For each of 21 crystals of space group Cm that contain selenium, the table gives the mean nearest-neighbour distance and formation energy as calculated with PET-MAD-S 1.6+D3(BJ) in UPET.

```
crystal,mean nearest-neighbour distance (Å),formation energy (eV/atom)
BiAs3Te5Se,2.73,-0.061
SbAsTe2Se,2.85,-0.115
Sb4Te5Se,2.79,-0.133
Sb2Te2Se,2.93,-0.192
Sb6Te4Se4S,2.86,-0.238
Sb4TeSe3S2,2.75,-0.273
InSbTe2Se,2.85,-0.328
Cd2Hg2Te3Se,2.75,-0.393
Bi4Te3SeS2,2.96,-0.406
Sn2SeS3,2.59,-0.554
In4Te2SeS,2.70,-0.557
Ga3TeSe2,2.48,-0.591
Ga6TeSe3S2,2.43,-0.676
Ga2In4Se5S,2.51,-0.683
GaInSeS,2.44,-0.717
ZrSn3Se7S,2.66,-0.721
W2Se3S,2.46,-0.728
Zn5PbSe3S3,2.39,-0.814
HfPtSe2S2,2.47,-1.016
Mg3CdSe4,2.57,-1.288
Hf2Se3S,2.60,-1.635
```

Of the crystals listed, Bi4Te3SeS2 has the largest mean nearest-neighbour distance (2.96 Å) and Zn5PbSe3S3 the smallest mean nearest-neighbour distance (2.39 Å). Where the formation energy is higher, the mean nearest-neighbour distance is generally larger too. The tendency does not hold for BiAs3Te5Se and Bi4Te3SeS2. Here the crystal with the higher formation energy, BiAs3Te5Se (-0.061 eV/atom against -0.406 eV/atom), has the smaller mean nearest-neighbour distance (2.73 Å against 2.96 Å). The comparison of Ga6TeSe3S2 with Hf2Se3S gives a further exception. The formation energy is -0.676 eV/atom for Ga6TeSe3S2 and -1.635 eV/atom for Hf2Se3S, so Ga6TeSe3S2 has the higher formation energy, yet its mean nearest-neighbour distance of 2.43 Å is smaller than the value of 2.60 Å for Hf2Se3S. It should be borne in mind that calculations such as these do not establish whether the crystals can be made. Several exist only on paper.